This table covers 14 oxygen vacancies in crystals that contain oxygen. The columns give maximum shift of a host atom and outward shift of the neighbours, calculated with PBE using VASP.

\begin{tabular}{lrrrr}
\hline
crystal & crystal structure & defect & max. shift of a host atom (Å) & mean outward shift of neighbours (Å) \\
\hline
WO3 & P2\_1/c & O vacancy (site 6 of 6), cell of 31 atoms & 0.25 & 0.243 \\
Mg2TiO4 & Imma & O vacancy (next to 3 Mg and 1 Ti), cell of 27 atoms & 0.19 & 0.121 \\
Ba2ZnHgO4 & P4/mmm & O vacancy (6-fold site), +2\% biaxial strain in the (001) plane, cell of 31 atoms & 0.26 & 0.096 \\
Li2O & antifluorite & O vacancy, cell of 47 atoms & 0.08 & 0.076 \\
KTaO3 & P4/mmm & O vacancy (site 1 of 2), −1\% biaxial strain in the (001) plane, cell of 29 atoms & 0.09 & 0.048 \\
Mg6CdFeO8 & P4/mmm & O vacancy (next to 6 Mg), cell of 31 atoms & 0.04 & 0.035 \\
Mg2SiGeO6 & R3 & O vacancy (site 2 of 2), cell of 39 atoms & 0.42 & -0.004 \\
Ta2NbVO8 & Cmm2 & O vacancy (site 2 of 4), cell of 23 atoms & 0.17 & -0.058 \\
Mg2Zn3O5 & R3m & O vacancy (site 2 of 5), cell of 29 atoms & 0.28 & -0.063 \\
K6Si2O7 & P2\_1/c & O vacancy (site 4 of 4), cell of 29 atoms & 0.11 & -0.106 \\
ZrHf2TiO8 & I-42m & O vacancy (4-fold site), cell of 23 atoms & 0.18 & -0.132 \\
MgZn4O5 & R3m & O vacancy (site 2 of 5), cell of 29 atoms & 0.24 & -0.184 \\
ZnO & wurtzite & O vacancy, cell of 35 atoms & 0.22 & -0.185 \\
CsClO4 & F-43m & O vacancy, cell of 23 atoms & 0.55 & -0.552 \\
\hline
\end{tabular}

In these data, the outward shift of the neighbours does not follow the maximum shift of a host atom in any clear way. The outward shift of the neighbours ranges from −0.552 Å for the O vacancy in CsClO4 to 0.243 Å for the O vacancy in WO3.